Results for crystals of the Cu3Au type: density and lattice parameter a

The table lists the density and lattice parameter a of 12 crystals of the Cu3Au type, calculated with PBE in VASP.

```
crystal  density (g/cm³)  a (Å)
BiSb3                8.3   4.85
Bi3H                 9.8   4.73
Zr3Cl                5.9   4.41
YbAl3                5.6   4.23
Hf3O                12.3   4.21
Ta3Cr               13.9   4.14
Fe3I                 8.1   3.93
CuW3                16.9   3.93
Cr3Cd                8.2   3.79
Mn3O                 6.9   3.52
Mn3H                 7.2   3.37
HfO3                10.4   3.31
```

The largest lattice parameter a in the table belongs to BiSb3 (4.85 Å), the smallest to HfO3 (3.31 Å). Knowing the density of a crystal in this table says little about its lattice parameter a. The 3 crystals that contain oxygen have a mean lattice parameter a of 3.68 Å, the others one of 4.15 Å.